# Computed values for point defects in crystals that contain oxygen: change in volume per atom and substitution energy

Calculations with SevenNet-l3i5, performed in SevenNet 0.13.0, provide the change in volume per atom and substitution energy of 18 point defects in crystals that contain oxygen, which are shown in the table.

| crystal | crystal structure | defect | change in volume (%) | substitution energy (eV) |
|---|---|---|---|---|
| CsO | Immm | S-doped, cell of 32 atoms | 3.6 | −0.096 |
| LaNbO4 | I4_1/a | Ti-doped, cell of 24 atoms | −1.2 | 0.767 |
| Ta2O5 | Cmmm | Ti-doped, cell of 28 atoms | −0.7 | 1.456 |
| CaCuO2 | P4/mmm | Cl-doped, cell of 32 atoms | 4.3 | 1.828 |
| ZrO2 | P4_2/nmc | Gd-doped, cell of 24 atoms | 2.1 | 1.903 |
| CuPb2TeO6 | I4/m | P-doped, cell of 50 atoms | 4.1 | 2.689 |
| TiO | Pm-3m | N-doped, cell of 24 atoms | 0.5 | 2.820 |
| Y2CO | R-3m | Cl-doped, cell of 28 atoms | 3.3 | 2.895 |
| NaLiAl2O4 | C2/m | Ag-doped, cell of 32 atoms | 2.6 | 3.622 |
| YGaO3 | Pnma | S-doped, cell of 40 atoms | 2.9 | 3.861 |
| BaTiO3 | R3m | Rb-doped, −1% biaxial strain in the (0001) plane, cell of 35 atoms | 0.1 | 4.269 |
| LaYAl2O6 | R32 | Ba-doped, cell of 40 atoms | 1.4 | 4.415 |
| ZrTiPb2O6 | P4mm | N-doped, cell of 40 atoms | −0.2 | 4.533 |
| MgZn3O4 | P3m1 | N-doped, cell of 32 atoms | 0.2 | 4.553 |
| GeO2 | P3_121 | N-doped, cell of 27 atoms | 0.5 | 4.563 |
| La2O3 | P6/mmm | N-doped, cell of 30 atoms | 0.3 | 4.966 |
| SiO2 | C2 | P-doped, cell of 24 atoms | 0.4 | 5.671 |
| MgO | rock salt | As-doped, cell of 54 atoms | 5.0 | 9.239 |

The change in volume per atom does not follow the substitution energy in any evident way here. In this set, As-doped MgO stands at the top in substitution energy, with 9.239 eV, and S-doped CsO at the bottom, with −0.096 eV. The defect energies are for neutral defects, with atoms exchanged with the pure elements.